The table lists the layer spacing and effective hole mass of 11 sheets that contain oxygen, calculated with rVV10 in the unnamed plane-wave code.

| crystal | layer spacing (Å) | hole mass (mₑ) |
|---|---|---|
| PbSeO3 | 4.219 | 3.38 |
| ZnPbO2 | 4.405 | 0.57 |
| PdN2O6 | 4.594 | 3.29 |
| MgGeSn2O4 | 4.771 | 1.56 |
| SnPb5O6 | 5.083 | 2.37 |
| CaCl2O4 | 6.168 | 4.57 |
| Tl2O | 6.413 | 0.38 |
| MoO3 | 7.104 | 1.21 |
| WMoO6 | 7.153 | 1.24 |
| CrClO | 7.699 | 0.74 |
| CoMoTeO6 | 8.881 | 8.37 |

Among these crystals, the effective hole mass of CoMoTeO6 is largest, at 8.37 mₑ. That of Tl2O is smallest, at 0.38 mₑ. The effective hole mass and the layer spacing show no clear relation in this table.